Calculations with PET-OMat-S in UPET 0.3.1 provided the bulk modulus, Debye temperature and density of 10 crystals of space group Cmm2 that contain oxygen, which are listed in the table below.

```
crystal    bulk modulus (GPa)  elastic Debye temperature (K)  density (g/cm³)
TaIr2RuO8              243.37                         456.01            9.776
IrRuW2O8               236.42                         466.19            9.498
TiIr2WO8               231.87                         485.37            9.144
HfTaNbVO8              195.83                         497.69            7.151
NbVIr2O8               221.56                         505.09            8.074
TiTa2NbO8              230.01                         505.26            7.390
TaNb2VO8               180.23                         509.89            6.233
Hf2NbFeO8              195.32                         512.69            7.204
Hf2TiNbO8              208.90                         530.73            7.145
Zr2NbVO8               189.12                         559.14            5.076
```

The highest density in the table belongs to TaIr2RuO8 (9.776 g/cm³), the lowest to Zr2NbVO8 (5.076 g/cm³). In general, a higher density goes with a higher bulk modulus, although the trend is not strict. One counterexample is Hf2NbFeO8, whose density of 7.204 g/cm³ is higher than that of Hf2TiNbO8 (7.145 g/cm³). Its bulk modulus of 195.32 GPa is nevertheless lower than the 208.90 GPa found for Hf2TiNbO8.